# Electron–phonon coupling constant and density of states near the Fermi level of crystals that contain tungsten

For each of 7 crystals that contain tungsten, the table gives electron–phonon coupling constant and density of states near the Fermi level. These are PBEsol results obtained with ABINIT.

| crystal | electron–phonon coupling λ | DOS within 0.2 eV of the Fermi level (states/eV per atom) |
|---|---|---|
| TaNbW2 (Heusler) | 0.287 | 0.68 |
| VWC2 (P-6m2) | 0.686 | 0.66 |
| W3Mo (Fm-3m) | 0.309 | 0.51 |
| NbWMo2 (Heusler) | 0.284 | 0.49 |
| HfWSi (P3m1) | 0.723 | 0.48 |
| VW3 (Fm-3m) | 0.199 | 0.42 |
| ZrWN (P3m1) | 0.410 | 0.31 |

TaNbW2 has the highest density of states near the Fermi level in the table (0.68 states/eV per atom), ZrWN the lowest (0.31 states/eV per atom). The data show no clear dependence of electron–phonon coupling constant on density of states near the Fermi level.